This file holds volume per atom, density and shortest interatomic distance for 11 crystals of space group Pm-3m. The values come from PBE calculations run in the unnamed code. Note on mean atomic mass: it is derived from the formula alone.

```
crystal  volume per atom (Å³)  density (g/cm³)  mean atomic mass (u)  shortest distance (Å)
Cs3AuS                  59.55             3.50                 125.6                  3.339
Ba3PtC                  33.45             6.15                 123.8                  2.755
Pd                      17.89             9.88                 106.4                  2.615
Ir                      16.98            18.80                 192.2                  2.570
Cr                      12.82             6.74                  52.0                  2.341
Mg3SnO                  16.93             4.07                  41.5                  2.195
Mg3SiO                  15.05             2.58                  23.4                  2.111
Cu3N                    14.01             6.06                  51.2                  1.913
Mn3GeN                  10.67             7.83                  50.3                  1.882
CaB6                    10.19             2.44                  15.0                  1.674
LaB6                    10.25             4.72                  29.1                  1.660
```

The shortest interatomic distance is largest for Cs3AuS and smallest for LaB6. The values are 3.339 Å and 1.660 Å. Sorting by volume per atom roughly sorts by shortest interatomic distance too. Crystals with a larger volume per atom mostly have a larger shortest interatomic distance. One exception is Mg3SiO. It has a larger volume per atom than Cr (15.05 Å³ against 12.82 Å³), but its shortest interatomic distance is smaller (2.111 Å against 2.341 Å).